Volume per atom and density across a set of crystals of three elements

The table gives calculated values of the volume per atom and density for 16 crystals of three elements. The calculations were done in VASP with PBEsol. Unlike the other columns, the mean atomic mass was not calculated in the runs but simply worked out from the formula.

| crystal | structure | volume per atom (Å³) | density (g/cm³) | mean atomic mass (u) |
|---|---|---|---|---|
| ScAlN2 | Pmc2_1 | 11.72 | 3.540 | 25 |
| LiTi2P3 | P-3m1 | 15.75 | 3.437 | 33 |
| CaCu2S2 | P-3m1 | 16.59 | 4.630 | 46 |
| Be2Sb3P | P-3m1 | 19.20 | 5.972 | 69 |
| Be2BiSb2 | Immm | 20.92 | 7.470 | 94 |
| GaCuSe2 | I-42d | 21.54 | 5.612 | 73 |
| Ga2AsP | R3m | 21.56 | 4.724 | 61 |
| LaAgSb2 | P4/nmm | 25.54 | 7.969 | 123 |
| ZnCd2Te3 | P-3m1 | 25.60 | 7.276 | 112 |
| Ba2AsP3 | Pmm2 | 26.05 | 4.701 | 74 |
| KSi2Sb3 | P-3m1 | 26.35 | 4.837 | 77 |
| In5AgSe8 | P-42m | 27.85 | 5.595 | 94 |
| TlBiSe2 | R-3m | 28.80 | 8.235 | 143 |
| Cs3GaCl6 | Fm-3m | 33.92 | 3.335 | 68 |
| CsPbP | P1 | 39.86 | 5.153 | 124 |
| CsPbBr3 | R-3m | 40.45 | 4.760 | 116 |

When the crystals are compared, those with a higher mean atomic mass usually also show a higher density, though there may be exceptions. CsPbBr3 and Be2Sb3P go against this tendency. CsPbBr3 has the higher mean atomic mass of the two (116 u against 69 u), but its density (4.760 g/cm³) is lower than that of Be2Sb3P (5.972 g/cm³). The heavier atoms of CsPbBr3 would on their own raise the density, but they take up more room, at 40.45 Å³ per atom against 19.20 Å³ for Be2Sb3P. As density is the mean atomic mass divided by the volume per atom, this is why CsPbBr3 ends up the less dense of the two. Looking at the density, the two ends of the range are TlBiSe2 with 8.235 g/cm³ and Cs3GaCl6 with 3.335 g/cm³. With 123 u and 124 u, LaAgSb2 and CsPbP are very close in mean atomic mass. Their density, however, is 7.969 g/cm³ for LaAgSb2 and 5.153 g/cm³ for CsPbP. Taking only the 4 crystals that contain antimony, the mean density comes out as 6.562 g/cm³, compared with 5.083 g/cm³ for the remaining ones.